Collected below are the transverse speed of sound and lattice parameter c of 12 crystals with the wurtzite structure, obtained from PET-MAD-S 1.6 calculations carried out with UPET 0.3.1.

```
crystal  transverse speed of sound (km/s)  c (Å)
BN                                   10.4  4.209
GaN                                   4.2  5.186
VN                                    2.8  5.369
ZnS                                   2.8  6.243
WN                                    2.4  6.268
GaP                                   3.5  6.341
SiGe                                  3.5  6.478
ZnSe                                  2.3  6.575
GaAs                                  2.8  6.606
HgS                                   1.3  6.856
SiSn                                  2.6  7.000
GaSb                                  2.4  7.141
```

The lattice parameter c ranges from 4.209 Å for BN to 7.141 Å for GaSb. Crystals with a larger lattice parameter c tend to have a lower transverse speed of sound. Counter to this trend, the lattice parameter c of GaAs (6.606 Å) is larger than that of WN (6.268 Å), and yet the transverse speed of sound of GaAs (2.8 km/s) is higher than that of WN (2.4 km/s). A further exception is provided by SiSn and ZnSe. Although SiSn has the larger lattice parameter c (7.000 Å against 6.575 Å), its transverse speed of sound is higher than that of ZnSe (2.6 km/s against 2.3 km/s).